Using UPET 0.3.1 with PET-OMAD-S, we calculated the elastic constant C44, Poisson's ratio, elastic constant C13 and transverse speed of sound for 9 crystals that contain lithium. The table shows what came out.

```
crystal             C44 (GPa)  Poisson's ratio  C13 (GPa)  transverse speed of sound (km/s)
Li7NbO6 (R3)             74.6            0.239      61.79                             4.407
LiBiTe2 (R-3m)           19.2            0.263      20.72                             1.584
LiYS2 (R-3m)             23.0            0.248      25.06                             3.026
LiCu2AgTe2 (P-3m1)       10.4            0.392      42.76                             1.368
LiMoSe2 (R-3m)           31.9            0.282      55.40                             2.276
Li6InAuS4 (R-3)           3.7            0.407      16.21                             1.227
Li3In2 (R-3m)            19.6            0.232       5.98                             2.178
LiGaSe2 (I-42d)          25.2            0.308      33.15                             1.971
LiPt (WC type)           34.6            0.287      45.38                             2.260
```

Crystals with a higher Poisson's ratio mostly have a lower transverse speed of sound. LiYS2 and Li3In2 go against this. Although LiYS2 has the higher Poisson's ratio of the two, 0.248 against 0.232, its transverse speed of sound is higher, 3.026 km/s against 2.178 km/s. The Poisson's ratio spans from 0.232 for Li3In2 to 0.407 for Li6InAuS4.